Crystals of space group P4/mmm, volume per atom, density and Debye temperature

Table of volume per atom, density and Debye temperature, calculated with PBEsol in Quantum ESPRESSO, covering 9 crystals of space group P4/mmm. The mean atomic mass needs no calculation beyond the formula.

<table>
<tr><th>crystal</th><th>mean atomic mass (u)</th><th>volume per atom (Å³)</th><th>density (g/cm³)</th><th>elastic Debye temperature (K)</th></tr>
<tr><td>PdIr</td><td>149.32</td><td>14.3</td><td>17.395</td><td>379.73</td></tr>
<tr><td>CaPbS2</td><td>77.85</td><td>24.1</td><td>5.353</td><td>290.11</td></tr>
<tr><td>K2AlF5</td><td>25.02</td><td>16.2</td><td>2.561</td><td>322.92</td></tr>
<tr><td>WMo3</td><td>117.92</td><td>15.4</td><td>12.734</td><td>433.31</td></tr>
<tr><td>SrCaS2</td><td>47.95</td><td>24.6</td><td>3.240</td><td>386.39</td></tr>
<tr><td>HfGeN2</td><td>69.78</td><td>11.5</td><td>10.090</td><td>429.50</td></tr>
<tr><td>ZrNbCN</td><td>52.54</td><td>11.5</td><td>7.584</td><td>724.14</td></tr>
<tr><td>RhRu</td><td>101.99</td><td>13.4</td><td>12.623</td><td>554.60</td></tr>
<tr><td>LiLa</td><td>72.92</td><td>27.9</td><td>4.343</td><td>181.07</td></tr>
</table>

The Debye temperature broadly runs against the volume per atom: a larger volume per atom usually comes with a lower Debye temperature. SrCaS2 goes against this: its volume per atom is larger than that of K2AlF5 (24.6 Å³ against 16.2 Å³), yet its Debye temperature of 386.39 K is higher than the 322.92 K of K2AlF5. ZrNbCN has the highest Debye temperature, at 724.14 K. LiLa has the lowest, at 181.07 K.